**Calculated density of states near the Fermi level and distance to the site's neighbours for point defects in crystals that contain carbon**

Listed below are 20 point defects in crystals that contain carbon together with their density of states near the Fermi level and distance to the site's neighbours. The values come from PBEsol calculations performed in Quantum ESPRESSO 7.5.

```
crystal,crystal structure,defect,DOS within 0.4 eV of the Fermi level (states/eV per atom),mean distance to neighbours (Å)
TiNbCN,P3m1,11.1% B,0.669,2.2421
Ti3InC,Pm-3m,25% Mg,0.665,2.9760
Hf2Mo2CN,Cmmm,"S-doped, cell of 24 atoms",0.621,2.3340
HfMoC,P31m,"Si-doped, cell of 27 atoms",0.580,2.6138
ZrWC2,P-6m2,25% Hf,0.575,2.3433
Ti4CN,I-4m2,"O-doped, cell of 30 atoms",0.560,2.0885
V2PC,P6_3/mmc,6.25% Cr,0.499,2.0072
Nb2CN,P-6m2,25% Sb,0.441,2.6684
ZrTiInC,P-6m2,12.5% V,0.373,2.0637
Nb2AlC,P6_3/mmc,"Si-doped, cell of 32 atoms",0.360,2.9452
TiTaC2,R-3m,"V-doped, cell of 28 atoms",0.313,2.1485
Ti2CN,Pmmm,8.33% Zr,0.311,2.1877
TaNb3C4,C2/m,25% H,0.310,2.2432
Ta3Nb2C5,R-3m,25% Hf,0.307,2.2729
Ti3CN2,P2_1/m,25% B,0.296,2.1662
ZrTiCN,R3m,25% B,0.285,2.2486
Zr2CS,P6_3/mmc,12.5% Cl,0.246,2.7096
Hf5C2N3,C2/m,6.67% W,0.242,2.2665
Zr2CN,P4/mmm,"Sc-doped, cell of 32 atoms",0.220,2.3035
HfTi3C3N,R3m,"Nb-doped, cell of 32 atoms",0.216,2.1971
```

The density of states near the Fermi level and the distance to the site's neighbours appear to be unrelated for the crystals considered here. For TiNbCN with 11.1% B the density of states near the Fermi level is 0.669 states/eV per atom and the distance to the site's neighbours 2.2421 Å. For Ti3InC with 25% Mg the values are 0.665 states/eV per atom and 2.9760 Å, so only the distance to the site's neighbours differs appreciably. Of all entries, TiNbCN with 11.1% B shows the highest density of states near the Fermi level (0.669 states/eV per atom). At the other end stands Nb-doped HfTi3C3N, with 0.216 states/eV per atom.